We calculated the volume per atom and density of 8 crystals of two elements with RPBE+D3, using VASP, and collect the results here. Unlike the other columns, the mean atomic mass is taken from the formula rather than calculated.

| crystal | structure | mean atomic mass (u) | volume per atom (Å³) | density (g/cm³) |
|---|---|---|---|---|
| LiH | CsCl type | 3.97 | 7.4 | 0.90 |
| CsI | rock salt | 129.91 | 65.0 | 3.32 |
| InTe | rock salt | 121.21 | 31.2 | 6.45 |
| MoTe2 | P6_3/mmc | 117.05 | 25.8 | 7.54 |
| PtS2 | CdI2 type | 86.40 | 17.6 | 8.15 |
| TlBi2 | P6/mmm | 207.45 | 33.1 | 10.39 |
| MnPt | P4/mmm | 125.01 | 15.2 | 13.68 |
| TaN | NiAs type | 97.48 | 10.8 | 15.02 |

Across the table, the mean atomic mass does not follow the density in any obvious way. Of all the crystals listed, TaN has the highest density (15.02 g/cm³) and LiH the lowest (0.90 g/cm³).